The table lists the mean nearest-neighbour distance, work function and surface energy of 7 films with (100) faces, calculated with PBEsol in VASP.

\begin{tabular}{lrrrrr}
\hline
crystal & crystal structure & film & mean nearest-neighbour distance (Å) & work function (eV) & surface energy (J/m²) \\
\hline
Mn2Fe3(100) & C2/m & 11.5 Å & 2.38 & 4.2 & 3.3 \\
NbPd3(100) & I4/mmm & 5.8 Å & 2.68 & 4.7 & 2.4 \\
ZrCuSiP(100) & P4/nmm & 5.3 Å & 2.43 & 4.7 & 2.1 \\
CoNiSi2(100) & P2\_1 & 8.8 Å & 2.25 & 5.0 & 2.3 \\
TaP2(100) & C2/m & 7.7 Å & 2.39 & 3.9 & 2.6 \\
CuAg2Sn(100) & Pmmn & 4.6 Å & 2.76 & 4.5 & 0.8 \\
Cs5Sr2Sb3(100) & I4/mmm & 8.8 Å & 3.57 & 2.1 & 0.3 \\
\hline
\end{tabular}

There is a tendency for the surface energy to be lower where the mean nearest-neighbour distance is larger. The trend does not hold everywhere. Compared with CoNiSi2(100), TaP2(100) has a larger mean nearest-neighbour distance (2.39 Å against 2.25 Å), but its surface energy is higher (2.6 J/m² against 2.3 J/m²).